### Formation energy and band gap of crystals of space group R3

The table below lists the formation energy and band gap of 10 crystals of space group R3, calculated with PBE in VASP.

| crystal | formation energy (eV/atom) | band gap (eV) |
|---|---|---|
| Ca3Si5Ge | -0.3743 | 0.0 |
| TaNbMoP3 | -0.8732 | 0.0 |
| Be4CdAu3 | -0.0198 | 0.0 |
| Pd4Se3S5 | -0.2057 | 0.0 |
| AlCuSn2O6 | -1.6327 | 0.0 |
| Al4Ni3Pt | -0.7401 | 0.0 |
| Ta3W4 | -0.0621 | 0.0 |
| LaAlBi2O6 | -2.1061 | 2.8 |
| Sc3Ga3WO12 | -2.5311 | 3.3 |
| YAlGa2O6 | -2.4924 | 3.4 |

The formation energy ranges from -2.5311 eV/atom for Sc3Ga3WO12 to -0.0198 eV/atom for Be4CdAu3. As a rule, the formation energy tends to be lower where the band gap is larger. An example that does not fit is YAlGa2O6, whose band gap (3.4 eV) is larger than that of Sc3Ga3WO12 (3.3 eV), although its formation energy (-2.4924 eV/atom) is higher than that of Sc3Ga3WO12 (-2.5311 eV/atom).

A band gap from PBE is usually smaller than the measured one.